## Crystals that contain selenium: volume per atom and Young's modulus

We compute the volume per atom and Young's modulus of 10 crystals that contain selenium with PBE, using GPAW 26.7.0, and collect the results in the table. Measured volumes are usually a little smaller than those from PBE, and measured densities correspondingly a little higher.

```
crystal    structure  volume per atom (Å³)  Young's modulus (GPa)
FeSe2           Pnnm                  16.7                  220.9
Li3PSe2S2       Fmm2                  21.7                   31.3
LiPSe2          C2/m                  21.8                   30.9
MgZnSeS          R3m                  23.3                   58.9
Na2Se       P6_3/mmc                  23.5                   16.5
ZnSe        wurtzite                  23.5                   69.6
Zn2TeSe         P3m1                  26.4                   61.7
Cd2SeS          P3m1                  27.7                   43.4
Mg3TeSeS        P3m1                  27.8                   41.5
Pb2SeS        P4/mmm                  28.5                   70.0
```

The Young's modulus ranges from 16.5 GPa for Na2Se to 220.9 GPa for FeSe2. Across the table, the volume per atom gives no clear guide to the Young's modulus.